# Calculated maximum shift of a host atom and defect formation energy of silicon vacancies

This section records the maximum shift of a host atom and defect formation energy calculated for 16 silicon vacancies. All values came from PET-OMat-S calculations carried out in UPET.

| crystal | crystal structure | defect | max. shift of a host atom (Å) | defect formation energy (eV) |
|---|---|---|---|---|
| Si13Ge | R3m | Si vacancy (site 6 of 13), cell of 41 atoms | 1.58 | 3.59 |
| Si | R-3 | Si vacancy (site 1 of 2), −1% biaxial strain in the (0001) plane, cell of 31 atoms | 1.19 | 2.06 |
| Si5Sn3 | R3m | Si vacancy (site 3 of 5), cell of 31 atoms | 0.87 | 1.83 |
| SiGe | P3m1 | Si vacancy (site 3 of 4), cell of 31 atoms | 0.36 | 2.63 |
| SiSnC2 | P-4m2 | Si vacancy, cell of 31 atoms | 0.35 | 7.31 |
| Si3Ge | P3m1 | Si vacancy (next to 1 Ge and 3 Si), cell of 71 atoms | 0.34 | 3.34 |
| Si3Ge2C | P3m1 | Si vacancy (next to 1 C), cell of 23 atoms | 0.34 | 1.86 |
| Si7Ge5 | R3 | Si vacancy (next to 1 Ge and 3 Si), cell of 23 atoms | 0.24 | 3.32 |
| Si3Ge4Sn | P-4m2 | Si vacancy (site 2 of 2), cell of 31 atoms | 0.20 | 2.37 |
| WMoSi4 | Cmme | Si vacancy (next to 1 Mo, 5 Si and 4 W), cell of 35 atoms | 0.11 | 2.17 |
| Nb3WSi8 | Immm | Si vacancy (site 1 of 3), cell of 35 atoms | 0.09 | 2.70 |
| ZrTi3Si4 | Cmc2_1 | Si vacancy (site 2 of 3), cell of 31 atoms | 0.08 | 2.52 |
| Ti3NbSi4 | Pmmm | Si vacancy (site 2 of 2), −1.2% biaxial strain in the (001) plane, cell of 31 atoms | 0.06 | 1.80 |
| CoNiSi4 | P4/mmm | Si vacancy, cell of 23 atoms | 0.05 | 1.90 |
| V3Si | Pm-3n | Si vacancy, cell of 31 atoms | 0.04 | 4.55 |
| CoNi3Si8 | R-3m | Si vacancy (site 1 of 4), cell of 35 atoms | 0.04 | 1.23 |

Across these crystals, the maximum shift of a host atom varied without any evident pattern with respect to the defect formation energy. With almost the same defect formation energy (1.83 eV against 1.80 eV), the Si vacancy in Si5Sn3 and the Si vacancy in Ti3NbSi4 still differed markedly in maximum shift of a host atom (0.87 Å against 0.06 Å). The defects carried no charge, and their energies were taken relative to the pure elements with which atoms were exchanged.